Here, 9 point defects in crystals that contain selenium are listed with their distance to the site's neighbours and change in volume per atom. Each value was computed with PET-OMat-S+D3(BJ) in UPET 0.3.1.

| crystal | crystal structure | defect | mean distance to neighbours (Å) | change in volume (%) |
|---|---|---|---|---|
| W4Te2SeS5 | Cm | 25% Ta | 2.48 | 0.489 |
| Bi2SeO2 | I4/mmm | Br-doped, cell of 25 atoms | 3.57 | 1.468 |
| GaInSe2 | P3m1 | 6.25% P | 2.37 | -1.073 |
| SnSeS | Pm | 25% I | 3.08 | 5.500 |
| GaSe | P6_3/mmc | 6.25% Bi | 2.70 | 2.136 |
| HfSe2 | CdI2 type | P-doped, −1.5% biaxial strain in the (0001) plane, cell of 27 atoms | 2.52 | -0.573 |
| SeS | P2 | 8.33% Sb | 2.62 | -1.001 |
| Mg4Te2SeS | Amm2 | Br-doped, cell of 32 atoms | 2.86 | 2.304 |
| ZrHfTeSeS2 | Pm | Sb-doped, cell of 24 atoms | 2.91 | 0.168 |

The change in volume per atom ranges from -1.073 % for GaInSe2 with 6.25% P to 5.500 % for SnSeS with 25% I. The columns for distance to the site's neighbours and change in volume per atom show a trend. The change in volume per atom mostly increases as the distance to the site's neighbours increases. The trend does not hold for Br-doped Bi2SeO2 and Br-doped Mg4Te2SeS. Br-doped Bi2SeO2 has a distance to the site's neighbours of 3.57 Å, while Br-doped Mg4Te2SeS has 2.86 Å. However, Br-doped Bi2SeO2 has a change in volume per atom of 1.468 %, which is smaller than the 2.304 % of Br-doped Mg4Te2SeS.